**Computed minimum optical phonon frequency, density and volume per atom for a set of crystals that contain sulfur**

Listed here are 9 crystals that contain sulfur together with their minimum optical phonon frequency, density and volume per atom, as calculated in the unnamed plane-wave code at the PBEsol level. No calculation is needed for the mean atomic mass, which is determined by the formula.

| crystal | min. optical phonon at Γ (cm⁻¹) | density (g/cm³) | mean atomic mass (u) | volume per atom (Å³) |
|---|---|---|---|---|
| PdS2 (Pa-3) | 89 | 5.659 | 57 | 16.7 |
| Sb4TeSO4 (Cmmm) | -93 | 6.912 | 71 | 17.1 |
| Mg5CdS6 (C2/m) | 100 | 3.308 | 36 | 17.8 |
| Mg2SeS (R-3m) | 136 | 3.527 | 40 | 18.8 |
| MgGeS3 (R-3) | 101 | 3.408 | 39 | 18.8 |
| RbY2CuS4 (Cmcm) | 46 | 4.190 | 57 | 22.5 |
| Sr6GeSN2 (P4/mmm) | -77 | 4.233 | 66 | 25.8 |
| Nb2S5 (Pmmn) | -47 | 3.048 | 49 | 26.9 |
| Hg3Te2S (P3m1) | 17 | 7.850 | 148 | 31.3 |

The minimum optical phonon frequency is highest for Mg2SeS, at 136 cm⁻¹, and lowest for Sb4TeSO4, at -93 cm⁻¹. The mean atomic mass and the minimum optical phonon frequency tend to move in opposite directions across the table. Compare Mg2SeS and Mg5CdS6: the minimum optical phonon frequency is higher for Mg2SeS (136 cm⁻¹ as opposed to 100 cm⁻¹), yet the mean atomic mass of Mg2SeS is higher, at 40 u against 36 u. Another exception is Hg3Te2S, whose minimum optical phonon frequency of 17 cm⁻¹ is higher than the -77 cm⁻¹ of Sr6GeSN2, while its mean atomic mass of 148 u is nonetheless higher than that of Sr6GeSN2, which is 66 u. Averaged over the 3 crystals that contain magnesium, the minimum optical phonon frequency is 112 cm⁻¹, compared with -11 cm⁻¹ for the others.

Convention used here: a negative phonon frequency is an imaginary one. A structure with such a frequency is not stable in this form. Some of the crystals here exist only on paper, and calculations of this sort cannot show which of them can be made.